Worked example: maximum shift of a host atom and defect formation energy of phosphorus interstitials

The maximum shift of a host atom and defect formation energy of 10 phosphorus interstitials appear in the table that follows. They come from calculations with PBE, carried out in VASP.

| crystal | crystal structure | defect | max. shift of a host atom (Å) | defect formation energy (eV) |
|---|---|---|---|---|
| GaInP2 | Cm | P interstitial, cell of 37 atoms | 1.2 | 2.4 |
| AlInAsP | P3m1 | P interstitial, cell of 37 atoms | 1.4 | 2.5 |
| Al5GaP6 | C222 | P interstitial, cell of 25 atoms | 1.1 | 3.2 |
| B2SbP | P3m1 | P interstitial, cell of 37 atoms | 0.6 | 3.7 |
| Al2GaAs2P | Pm | P interstitial, cell of 25 atoms | 1.3 | 3.0 |
| GaP | I-4m2 | P interstitial, +1.2% biaxial strain in the (001) plane, cell of 33 atoms | 0.8 | 3.7 |
| Al3InP4 | P3m1 | P interstitial, cell of 33 atoms | 1.3 | 2.9 |
| BP | wurtzite | P interstitial, cell of 37 atoms | 1.1 | 8.2 |
| Al2InP3 | P3m1 | P interstitial, cell of 25 atoms | 0.9 | 2.9 |
| RuP2 | Pnnm | P interstitial, cell of 25 atoms | 0.6 | 5.6 |

As a general tendency, where the maximum shift of a host atom is larger, the defect formation energy is lower. Compare the P interstitial in BP with the P interstitial in B2SbP: the P interstitial in BP has the larger maximum shift of a host atom, 1.1 Å as against 0.6 Å, and yet its defect formation energy (8.2 eV) is higher than that of the P interstitial in B2SbP (3.7 eV). If we group together the 5 crystals that contain aluminium, their maximum shifts of a host atom average 1.2 Å. The other crystals average 0.9 Å.

We treat the defects as neutral and quote their energies for exchange of atoms with the pure elements.